Longitudinal speed of sound and shear modulus of crystals of space group P-1

Calculations with MACE-MPA-0 in MACE supplied the longitudinal speed of sound and shear modulus shown for the 15 crystals of space group P-1 in this table. No calculation lies behind the mean atomic mass, which is determined by the composition given in the formula.

```
crystal	mean atomic mass (u)	longitudinal speed of sound (km/s)	shear modulus (GPa)
TiSi2GeO8	25.39	9.8	157.2
HfSi2GeO8	36.27	8.2	144.0
ZrSi2GeO8	29.00	9.0	134.3
Sc8GaInN10	34.21	8.5	129.9
HfTiSn2O8	49.31	6.8	91.3
Hf2TiNbO8	52.15	6.6	83.9
Nb2RuWO8	49.89	6.6	75.6
ZrHfCoP	89.91	5.0	66.5
Sr5Sb3O12	49.77	5.7	57.1
In2PO5	42.58	5.2	45.0
LaYH2O4	36.73	5.6	44.4
In2AsO5	48.07	4.9	40.5
Ba2NaCu2AgO4	59.66	3.4	13.3
Cs2Na2SiO4	44.88	3.4	9.3
Rb4GeO4	53.17	3.3	9.0
```

Sorting the table by longitudinal speed of sound shows the shear modulus changing in the same direction in most cases, if not in all. Not every pair follows it, however. For LaYH2O4 the longitudinal speed of sound is 5.6 km/s and for ZrHfCoP it is 5.0 km/s, so LaYH2O4 has the higher longitudinal speed of sound, but its shear modulus of 44.4 GPa is lower than the 66.5 GPa found for ZrHfCoP. Replacing one element by the next one down its group does not change the shear modulus in a single direction: TiSi2GeO8 157.2 GPa, ZrSi2GeO8 134.3 GPa, HfSi2GeO8 144.0 GPa. Averaged over the 4 crystals that contain silicon, the shear modulus is 111.2 GPa, against 59.7 GPa for the rest. No crystal here exceeds TiSi2GeO8 in shear modulus, and none falls below Rb4GeO4, whose value of 9.0 GPa compares with 157.2 GPa for TiSi2GeO8.